Computed band gaps for crystals that contain magnesium

The following table gives calculated band gaps for 11 crystals that contain magnesium. The calculations used G0W0@PBE and were carried out in VASP 6.6.1. Before these calculations, all structures had been relaxed with PBE. Note for newcomers: the mean atomic mass column comes from the chemical formula, not from the calculations.

```
crystal             mean atomic mass (u)  band gap (eV)
MgBe3O4 (P3m1)                     14.42          7.242
MgO (P6_3/mmc)                     20.15          5.480
SrMgBr4 (P4/mmm)                   71.92          3.772
MgZnO2 (R-3m)                      30.42          4.198
MgZn2SnO4 (P3m1)                   42.22          0.766
MgZnCdTe3 (P3m1)                   97.48          1.714
MgHfO3 (R3m)                       50.16          3.229
MgZnTe2 (P3m1)                     86.22          2.154
SrMgS2 (R-3m)                      44.01          3.999
Sr2CaMgF8 (I4/mmm)                 32.63          9.526
MgGeO3 (C2/m)                      28.99          4.980
```

The table shows an inverse tendency between band gap and mean atomic mass. A larger band gap mostly comes with a lower mean atomic mass. When SrMgBr4 and MgZn2SnO4 are compared, the tendency is reversed: SrMgBr4 has the larger band gap, 3.772 eV against 0.766 eV, yet its mean atomic mass is higher, 71.92 u against 42.22 u. Group the rows into the 4 crystals that contain zinc and the rest. The first group has a mean band gap of 2.208 eV, the second a mean of 5.461 eV.